Calculated values of mean nearest-neighbour distance, formation energy and density are reported here for 10 crystals of space group Cm that contain selenium. They were obtained with VASP 6.6.1 at the PBEsol level.

<table>
<tr><th>crystal</th><th>mean nearest-neighbour distance (Å)</th><th>formation energy (eV/atom)</th><th>density (g/cm³)</th></tr>
<tr><td>MgPb4SeS4</td><td>2.79</td><td>−0.692</td><td>7.15</td></tr>
<tr><td>Cu2HgPbSeS3</td><td>2.36</td><td>−0.217</td><td>6.56</td></tr>
<tr><td>Cd3TeSe2</td><td>2.66</td><td>−0.485</td><td>5.71</td></tr>
<tr><td>ZnCoSe2</td><td>2.35</td><td>−0.266</td><td>5.66</td></tr>
<tr><td>TaNbSe5</td><td>2.40</td><td>−0.369</td><td>5.61</td></tr>
<tr><td>Zn2TeSe</td><td>2.49</td><td>−0.517</td><td>5.59</td></tr>
<tr><td>Cd6TeSe4S</td><td>2.62</td><td>−0.528</td><td>5.57</td></tr>
<tr><td>Cd5PbTeSeS4</td><td>2.57</td><td>−0.487</td><td>5.52</td></tr>
<tr><td>MnCdSeS</td><td>2.42</td><td>−0.472</td><td>4.79</td></tr>
<tr><td>Zr4Se3S5</td><td>2.58</td><td>−1.482</td><td>4.47</td></tr>
</table>

As a rule, though not in every case, the formation energy is lower for crystals whose mean nearest-neighbour distance is larger. Cd3TeSe2 and Zn2TeSe depart from this trend: Cd3TeSe2 has the larger mean nearest-neighbour distance (2.66 Å against 2.49 Å), yet its formation energy is higher (−0.485 eV/atom against −0.517 eV/atom). Cd5PbTeSeS4 and Zr4Se3S5 have almost the same mean nearest-neighbour distance (2.57 Å and 2.58 Å) but clearly different values of formation energy (−0.487 eV/atom and −1.482 eV/atom).